**Change in volume per atom and distance to the site's neighbours of point defects in crystals that contain tin**

For 16 point defects in crystals that contain tin, change in volume per atom and distance to the site's neighbours were calculated with SevenNet-l3i5 in SevenNet 0.13.0 and are tabulated below.

| crystal | crystal structure | defect | change in volume (%) | mean distance to neighbours (Å) |
|---|---|---|---|---|
| Hf2SnC | P6_3/mmc | 25% Pb | 0.9 | 3.2517 |
| Zr3Sn | Pm-3n | 12.5% Ge | −1.3 | 3.0671 |
| NiAg2Sn | P4/nmm | 6.25% Cd | 0.6 | 2.9648 |
| FePt2MoSn2 | R3m | Pb-doped, cell of 24 atoms | 2.9 | 2.8774 |
| In2AuSn2 | C222 | 8.33% As | −0.8 | 2.8302 |
| Si8GeSn3 | P31m | 4.17% Sb | 1.5 | 2.7394 |
| Mn2Pt2SnSb | R3m | 25% Cr | 0.3 | 2.7201 |
| Si6Ge3Sn2C | P1 | Sb-doped, cell of 48 atoms | 0.9 | 2.7111 |
| Si4GeSn3 | Cm | Sb-doped, cell of 32 atoms | 1.5 | 2.6806 |
| SnSeS | C2 | Ti-doped, cell of 24 atoms | −2.1 | 2.5689 |
| Si2Ge2SnC | P3m1 | 12.5% Ga | 0.7 | 2.4399 |
| SnC | zinc blende | 12.5% N | −0.1 | 2.2136 |
| Ba3Hf2SnO9 | P-3m1 | N-doped, cell of 30 atoms | 0.7 | 2.1216 |
| Si5SnN8 | Pm | In-doped, cell of 28 atoms | 5.9 | 2.0922 |
| Ge2SnN4 | Imma | C-doped, cell of 28 atoms | 0.3 | 2.0482 |
| Si3Ge2SnN8 | Pm | Al-doped, cell of 28 atoms | 2.2 | 1.8646 |

Extremes of change in volume per atom: In-doped Si5SnN8 at 5.9 % and Ti-doped SnSeS at −2.1 %. Change in volume per atom and distance to the site's neighbours show no clear relation in this table.